Density, mean nearest-neighbour distance and formation energy of crystals that contain nitrogen

The table below lists density, mean nearest-neighbour distance and formation energy for 15 crystals that contain nitrogen, all calculated with PBEsol in Quantum ESPRESSO 7.5.

```
crystal	density (g/cm³)	mean nearest-neighbour distance (Å)	formation energy (eV/atom)
NaSiNO (R3m)	2.1	1.7779	-0.5879
Sr2CaSbN (P4/mmm)	4.6	2.6981	-1.0557
Ba2HN (R-3m)	5.2	2.7983	-0.5897
YSc3GaN5 (Cmcm)	5.2	2.1782	-1.5733
In5P3N2 (Imm2)	5.5	2.3110	-0.0411
ScGaN2 (P4/nmm)	5.7	2.0644	-1.1184
AlGaIn2N4 (Cm)	6.1	1.9630	-0.4560
Y3GaN4 (R-3m)	6.2	2.3369	-1.3896
Ga5InN6 (P31m)	6.3	1.9589	-0.5011
Hf2TiN2 (P2/m)	11.3	2.1613	-1.6328
WMo2N3 (P-3m1)	11.7	2.1587	-0.5698
ZrTa2N3 (P-6m2)	12.4	2.2245	-1.2442
Ta3Nb2N5 (Cm)	12.5	2.2085	-1.3698
Hf3NbN4 (Pmmm)	12.7	2.2163	-1.7763
W2MoN3 (P-62c)	14.0	2.1715	-0.4010
```

W2MoN3 shows the highest density in the table (14.0 g/cm³), while NaSiNO shows the lowest (2.1 g/cm³). No clear relation between density and formation energy appears in this table.